## Electron affinity, ionisation energy and band gap for a set of films with (10-10) faces that contain phosphorus

The following values of electron affinity, ionisation energy and band gap were calculated for 7 films with (10-10) faces that contain phosphorus with PBE, using GPAW 26.7.0. All structures were relaxed with PBEsol before these calculations.

```
crystal,crystal structure,film,electron affinity (eV),ionisation energy (eV),band gap (eV)
BaNaP(10-10),P-62m,6.8 Å,2.055,2.59,0.54
Ga3Sb2P(10-10),–,"11 Å, P at the surface",4.486,4.90,0.42
Ga3As2P(10-10),P6_3mc,10.2 Å,3.891,4.92,1.03
Al3In3SbAs3P2(10-10),P31m,6.2 Å,4.285,5.17,0.89
Ga2SbP(10-10),–,"8 Å, P at the surface",4.613,5.30,0.69
GaP(10-10),wurtzite,6.6 Å,3.808,5.31,1.51
AlP(10-10),wurtzite,13.4 Å,3.954,5.70,1.74
```

AlP(10-10) shows the largest band gap, 1.74 eV, while Ga3Sb2P(10-10) shows the smallest band gap, 0.42 eV. Crystals with a higher ionisation energy tend to have a larger band gap. The tendency does not hold for Ga2SbP(10-10) and Ga3As2P(10-10). The ionisation energy of Ga2SbP(10-10) is higher, 5.30 eV against 4.92 eV, but its band gap, 0.69 eV, is smaller than that of Ga3As2P(10-10), 1.03 eV. The mean band gap is 0.67 eV among the 3 crystals that contain antimony and 1.21 eV among the others. Ga2SbP(10-10) and GaP(10-10) have nearly the same ionisation energy (5.30 eV and 5.31 eV), but their band gap differs clearly: 0.69 eV against 1.51 eV.